Distance to the site's neighbours and density of states near the Fermi level across point defects in crystals that contain carbon

Table below has 13 point defects in crystals that contain carbon. Columns: distance to the site's neighbours and density of states near the Fermi level. All values calculated with PBEsol in VASP 6.6.1.

```json
[
  {"crystal": "NbW2CN2", "crystal structure": "P-6m2", "defect": "O-doped, cell of 24 atoms", "mean distance to neighbours (Å)": 2.2336, "DOS within 0.4 eV of the Fermi level (states/eV per atom)": 0.4},
  {"crystal": "Hf3Ta2NbC6", "crystal structure": "Pmm2", "defect": "16.7% N", "mean distance to neighbours (Å)": 2.2501, "DOS within 0.4 eV of the Fermi level (states/eV per atom)": 0.3},
  {"crystal": "SiGe2C", "crystal structure": "Cm", "defect": "6.25% Ga", "mean distance to neighbours (Å)": 2.2516, "DOS within 0.4 eV of the Fermi level (states/eV per atom)": 0.2},
  {"crystal": "Ti2GaC", "crystal structure": "P6_3/mmc", "defect": "Cd-doped, cell of 32 atoms", "mean distance to neighbours (Å)": 2.9641, "DOS within 0.4 eV of the Fermi level (states/eV per atom)": 0.4},
  {"crystal": "Si3C", "crystal structure": "P-4m2", "defect": "16.7% P, +1.2% biaxial strain in the (001) plane", "mean distance to neighbours (Å)": 2.2619, "DOS within 0.4 eV of the Fermi level (states/eV per atom)": 0.2},
  {"crystal": "Zr6CN5", "crystal structure": "P2/m", "defect": "O-doped, cell of 24 atoms", "mean distance to neighbours (Å)": 2.3394, "DOS within 0.4 eV of the Fermi level (states/eV per atom)": 0.3},
  {"crystal": "ZrNb2C3", "crystal structure": "P-3m1", "defect": "16.7% O", "mean distance to neighbours (Å)": 2.3758, "DOS within 0.4 eV of the Fermi level (states/eV per atom)": 0.3},
  {"crystal": "TiTa2C3", "crystal structure": "P-3m1", "defect": "P-doped, cell of 24 atoms", "mean distance to neighbours (Å)": 2.3622, "DOS within 0.4 eV of the Fermi level (states/eV per atom)": 0.3},
  {"crystal": "Zr3C2", "crystal structure": "R-3c", "defect": "16.7% Hf", "mean distance to neighbours (Å)": 2.2881, "DOS within 0.4 eV of the Fermi level (states/eV per atom)": 0.6},
  {"crystal": "Hf6C5", "crystal structure": "C2/m", "defect": "6.67% Cl", "mean distance to neighbours (Å)": 2.4741, "DOS within 0.4 eV of the Fermi level (states/eV per atom)": 0.3},
  {"crystal": "Si3Ge2SnC2", "crystal structure": "R3m", "defect": "25% P", "mean distance to neighbours (Å)": 2.2904, "DOS within 0.4 eV of the Fermi level (states/eV per atom)": 0.2},
  {"crystal": "YNi2B2C", "crystal structure": "I4/mmm", "defect": "10% Au", "mean distance to neighbours (Å)": 2.2295, "DOS within 0.4 eV of the Fermi level (states/eV per atom)": 0.4},
  {"crystal": "ZrHfCN", "crystal structure": "R3m", "defect": "12.5% Pb", "mean distance to neighbours (Å)": 2.4571, "DOS within 0.4 eV of the Fermi level (states/eV per atom)": 0.2}
]
```

Density of states near the Fermi level and distance to the site's neighbours do not follow each other here in any clear way.